Calculated net spin moment per atom and Fermi velocity for crystals of two elements

The net spin moment per atom and Fermi velocity given here for 9 crystals of two elements were obtained by calculation, using LDA as implemented in SIESTA. Structural relaxation was done beforehand with PBE, and the values here were calculated on those structures.

\begin{tabular}{lrrr}
\hline
crystal & structure & net moment per atom (μB) & mean Fermi velocity (×10⁵ m/s) \\
\hline
Ni3Pt & Cu3Au type & 0.55 & 2.18 \\
Ni3Ir & R-3m & 0.50 & 2.22 \\
Ni2Cu & CdI2 type & 0.29 & 2.34 \\
VPt3 & Cu3Au type & 0.31 & 2.55 \\
FeTe & NiAs type & 1.01 & 2.65 \\
NiPd & R-3m & 0.51 & 2.72 \\
Fe2Ni & CdI2 type & 1.88 & 2.86 \\
FeNi & C2/m & 1.62 & 2.95 \\
FePd3 & C2/m & 1.01 & 3.14 \\
\hline
\end{tabular}

There is a tendency, with some exceptions, for the Fermi velocity to be higher in crystals where the net spin moment per atom is larger. Ni3Pt and VPt3 go against this tendency. The net spin moment per atom of Ni3Pt (0.55 μB) is larger than that of VPt3 (0.31 μB), yet its Fermi velocity (2.18 ×10⁵ m/s) is lower than the Fermi velocity of VPt3 (2.55 ×10⁵ m/s). Of all crystals in the table, FePd3 has the highest Fermi velocity (3.14 ×10⁵ m/s) and Ni3Pt the lowest (2.18 ×10⁵ m/s).